Formation energy and lattice parameter a of crystals of space group P422

The table below lists the formation energy and lattice parameter a of 6 crystals of space group P422, all calculated with PBE in SIESTA 5.4.2.

```
crystal     formation energy (eV/atom)  a (Å)
HfWTe8                          -0.193  6.659
TaNbSe8                         -0.512  6.067
HfWSe8                          -0.457  6.050
Al8Co2NiPt                      -0.483  5.862
HfWS8                           -0.591  5.561
ZrVS8                           -0.793  5.499
```

In most rows, formation energy and lattice parameter a move together: a higher formation energy usually comes with a larger lattice parameter a. The rule does not hold for every pair. HfWSe8 has a higher formation energy than TaNbSe8 (-0.457 eV/atom against -0.512 eV/atom), yet a smaller lattice parameter a (6.050 Å against 6.067 Å). Of all the crystals listed, HfWTe8 has the highest formation energy (-0.193 eV/atom) and ZrVS8 the lowest formation energy (-0.793 eV/atom).